Density of states near the Fermi level, mean nearest-neighbour distance and elastic constant C33 for crystals that contain strontium

Below are density of states near the Fermi level, mean nearest-neighbour distance and elastic constant C33 for 14 crystals that contain strontium. The values were computed with r2SCAN, using VASP 6.6.1. The column of mean atomic mass follows directly from each formula.

| crystal | DOS within 0.2 eV of the Fermi level (states/eV per atom) | mean nearest-neighbour distance (Å) | mean atomic mass (u) | C33 (GPa) |
|---|---|---|---|---|
| SrPd2O6 (P-31m) | 1.1 | 2.02 | 44.1 | 100 |
| SrPt2O6 (P-31m) | 1.0 | 2.04 | 63.8 | 96 |
| SrNiO2 (P4/mmm) | 0.5 | 2.09 | 44.6 | 183 |
| SrCuO2 (P4/mmm) | 0.2 | 2.12 | 45.8 | 180 |
| Sr2Ti2O5 (P4/mmm) | 0.3 | 2.13 | 39.0 | 171 |
| SrAgO2 (P4/mmm) | 0.2 | 2.25 | 56.9 | 142 |
| SrAuO2 (P4/mmm) | 0.1 | 2.26 | 79.1 | 135 |
| SrSi2 (I4/mmm) | 0.4 | 2.49 | 47.9 | 119 |
| SrSi2Ge2 (P-3m1) | 0.2 | 2.60 | 57.8 | 81 |
| SrMgSi (P4/nmm) | 0.1 | 2.97 | 46.7 | 71 |
| SrCd2Bi2 (P-3m1) | 0.0 | 3.07 | 146.1 | 58 |
| SrHg2 (P6/mmm) | 0.6 | 3.10 | 162.9 | 36 |
| SrIn2 (P6/mmm) | 0.5 | 3.11 | 105.8 | 19 |
| SrSn2 (P6/mmm) | 0.4 | 3.16 | 108.3 | 44 |

Of the crystals listed, SrNiO2 has the highest elastic constant C33 and SrIn2 the lowest. As a tendency, elastic constant C33 is lower in crystals whose mean nearest-neighbour distance is larger. One exception: Sr2Ti2O5, with mean nearest-neighbour distance 2.13 Å, has an elastic constant C33 of 171 GPa, while SrPd2O6, with mean nearest-neighbour distance 2.02 Å, has 100 GPa. So Sr2Ti2O5 has the larger mean nearest-neighbour distance but its elastic constant C33 is higher. Likewise, SrAgO2 has a larger mean nearest-neighbour distance than SrPt2O6 (2.25 Å against 2.04 Å) and still a higher elastic constant C33 (142 GPa against 96 GPa). The mean elastic constant C33 is 144 GPa among the 7 crystals that contain oxygen and 61 GPa among the others.